## Computed minimum direct gaps of crystals that contain zinc

Calculations with DD-RSH-CAM in VASP gave the minimum direct gaps shown here. The table contains 7 crystals that contain zinc. Atomic positions and cells were relaxed beforehand with PBEsol. The mean atomic mass follows directly from the formula of each crystal.

```
crystal      structure  mean atomic mass (u)  minimum direct gap (eV)
ZnO        zinc blende                    41                      3.2
MgZnO2           I-42d                    30                      5.4
ZnAu2SiS4          I-4                    77                      1.9
ZnCu2SiS4          I-4                    44                      3.5
Li2ZnSiS4          I-4                    29                      5.1
TiZnN2           I-42d                    35                      4.1
ZnO          rock salt                    41                      4.6
```

The largest minimum direct gap in the table belongs to MgZnO2, at 5.4 eV. The smallest belongs to ZnAu2SiS4, at 1.9 eV. As a rule, a larger minimum direct gap comes with a lower mean atomic mass. The trend is clear but not strict. Against the trend, the mean atomic mass of MgZnO2 is higher than that of Li2ZnSiS4, at 30 u against 29 u. This holds although the minimum direct gap of MgZnO2 is larger, at 5.4 eV against 5.1 eV.